# Crystals that contain selenium: elastic constant C13 and Debye temperature

We calculated the elastic constant C13 and Debye temperature of 7 crystals that contain selenium. The method was PET-OMat-S, and the program was UPET.

\begin{tabular}{lrrr}
\hline
crystal & structure & C13 (GPa) & elastic Debye temperature (K) \\
\hline
Ni2SeS & P-6m2 & 95.6 & 219 \\
MnWSeS & P3m1 & 90.2 & 293 \\
Cd6TeSeS4 & P3m1 & 33.2 & 195 \\
MgCd5Se4S2 & P3m1 & 32.4 & 202 \\
Cd2HgSe2S & P3m1 & 30.5 & 177 \\
ZnCd3Te2Se2 & P3m1 & 26.2 & 182 \\
Mg5CdTe5Se & P31m & 24.1 & 188 \\
\hline
\end{tabular}

There is a tendency for elastic constant C13 and Debye temperature to move in the same direction. Crystals with a higher elastic constant C13 mostly show a higher Debye temperature. Compare Cd2HgSe2S with Mg5CdTe5Se. The elastic constant C13 is 30.5 GPa for Cd2HgSe2S and 24.1 GPa for Mg5CdTe5Se. The Debye temperature, however, is 177 K for Cd2HgSe2S and 188 K for Mg5CdTe5Se, so that of Cd2HgSe2S is lower. 3 crystals in the table contain tellurium. Their mean elastic constant C13 is 27.8 GPa. The remaining crystals average 62.2 GPa. Some of these crystals exist only on paper. Calculations of this kind do not show whether all of them can be made.